## Summary of effective electron mass and formation energy for crystals of space group Cm

Using CP2K with PBE, we calculated the effective electron mass and formation energy of 7 crystals of space group Cm. The table summarizes the values.

```
crystal     electron mass (mₑ)  formation energy (eV/atom)
LaLuY2O6                   1.2                       -3.44
HfGeN2O                    0.5                       -1.31
Na3LiC2O6                  0.7                       -1.72
YGaN2                      0.3                       -0.91
MgZn5S6                    0.2                       -0.92
ZrSiSn2O8                  1.1                       -2.06
Al2GaInSe6                 0.2                       -0.64
```

The highest formation energy in the table belongs to Al2GaInSe6 (-0.64 eV/atom), and the lowest belongs to LaLuY2O6 (-3.44 eV/atom). The formation energy and the effective electron mass mostly move in opposite directions. A crystal with a higher formation energy usually has a smaller effective electron mass.

Compare YGaN2 and MgZn5S6: the formation energy is higher for YGaN2 (-0.91 eV/atom as opposed to -0.92 eV/atom), yet the effective electron mass of YGaN2 is larger, at 0.3 mₑ against 0.2 mₑ. Splitting the table by whether the crystals contain oxygen gives 4 crystals with a mean formation energy of -2.13 eV/atom, and a mean of -0.82 eV/atom for the rest.